For 10 crystals of space group P6_3mc that contain germanium, the lattice parameters a were calculated with LDA using VASP 6.6.1 and are given below. The column with the mean atomic mass follows from the formula alone.

```
crystal   a (Å)  mean atomic mass (u)
LuAuGe   4.3471                   148
GePb2C   4.0273                   125
TaNiGe   4.0528                   104
HfNiGe   4.0259                   103
Ge3Sn    4.1472                    84
NbNiGe   4.0544                    75
ZrNiGe   4.0462                    74
SiGe     3.9036                    50
GeC      3.2018                    42
TiGeC2   3.2353                    36
```

The lattice parameter a ranges from 3.2018 Å for GeC to 4.3471 Å for LuAuGe. As a tendency, the mean atomic mass is higher for the crystals with a larger lattice parameter a. The tendency fails for Ge3Sn and GePb2C. Although Ge3Sn has the larger lattice parameter a, 4.1472 Å against 4.0273 Å, its mean atomic mass of 84 u is lower than the 125 u of GePb2C. The same holds for NbNiGe relative to HfNiGe: the lattice parameter a is larger for NbNiGe (4.0544 Å vs. 4.0259 Å), whereas the mean atomic mass is lower (75 u vs. 103 u). Although the lattice parameter a of GePb2C (4.0273 Å) is close to that of NbNiGe (4.0544 Å), their mean atomic mass differs clearly: 125 u against 75 u.